**Comparing change in volume per atom and distance to the site's neighbours across point defects in crystals that contain silicon**

We calculated change in volume per atom and distance to the site's neighbours for 16 point defects in crystals that contain silicon. The method was PBE+D3(BJ) and the program was CP2K. The results are collected in the table below.

```json
[
  {"crystal": "Si3N4", "crystal structure": "P6_3/m", "defect": "S-doped, cell of 42 atoms", "change in volume (%)": 3.0, "mean distance to neighbours (Å)": 2.121},
  {"crystal": "Si4PbC5", "crystal structure": "R3m", "defect": "Ge-doped, cell of 40 atoms", "change in volume (%)": 0.8, "mean distance to neighbours (Å)": 2.003},
  {"crystal": "K2Si2Pb2O7", "crystal structure": "P-3", "defect": "N-doped, cell of 26 atoms", "change in volume (%)": 0.6, "mean distance to neighbours (Å)": 1.732},
  {"crystal": "Si4GeC5", "crystal structure": "Imm2", "defect": "12.5% B", "change in volume (%)": -3.3, "mean distance to neighbours (Å)": 1.731},
  {"crystal": "SiSn", "crystal structure": "Imm2", "defect": "16.7% Ge, −1.2% biaxial strain in the (001) plane", "change in volume (%)": 0.9, "mean distance to neighbours (Å)": 2.626},
  {"crystal": "Si5Ge2C3", "crystal structure": "I-4m2", "defect": "6.67% N", "change in volume (%)": 0.3, "mean distance to neighbours (Å)": 1.940},
  {"crystal": "SiC", "crystal structure": "R3m", "defect": "6.67% Al", "change in volume (%)": 1.1, "mean distance to neighbours (Å)": 1.976},
  {"crystal": "SiSnC2", "crystal structure": "P3m1", "defect": "Sb-doped, cell of 32 atoms", "change in volume (%)": -0.2, "mean distance to neighbours (Å)": 2.102},
  {"crystal": "SiGeSn2", "crystal structure": "Pmm2", "defect": "12.5% Sb", "change in volume (%)": 1.9, "mean distance to neighbours (Å)": 2.780},
  {"crystal": "Si3GeC2", "crystal structure": "P3m1", "defect": "Bi-doped, cell of 24 atoms", "change in volume (%)": 2.7, "mean distance to neighbours (Å)": 2.346},
  {"crystal": "Si2Ge2Sn", "crystal structure": "R3m", "defect": "25% Ga", "change in volume (%)": -0.3, "mean distance to neighbours (Å)": 2.482},
  {"crystal": "SiSn2Pb", "crystal structure": "Pmm2", "defect": "12.5% In", "change in volume (%)": -0.9, "mean distance to neighbours (Å)": 2.715},
  {"crystal": "Si4Ge9Sn3", "crystal structure": "P3m1", "defect": "8.33% B", "change in volume (%)": -2.1, "mean distance to neighbours (Å)": 2.232},
  {"crystal": "Si2Sn", "crystal structure": "P3m1", "defect": "12.5% Sb", "change in volume (%)": -0.3, "mean distance to neighbours (Å)": 2.609},
  {"crystal": "Si2GeC", "crystal structure": "P3m1", "defect": "25% Ga", "change in volume (%)": 2.1, "mean distance to neighbours (Å)": 2.081},
  {"crystal": "Si3C2", "crystal structure": "Cm", "defect": "16.7% B", "change in volume (%)": -7.8, "mean distance to neighbours (Å)": 1.599}
]
```

Put the change in volume per atom column next to the distance to the site's neighbours column and no pattern appears. In this set there is no clear link between them. SiGeSn2 with 12.5% Sb has the largest distance to the site's neighbours in the table, 2.780 Å. At the other end, Si3C2 with 16.7% B has the smallest distance to the site's neighbours, 1.599 Å. For the distance to the site's neighbours, a mean of 2.507 Å holds for the 7 crystals that contain tin, and a mean of 1.948 Å for the others.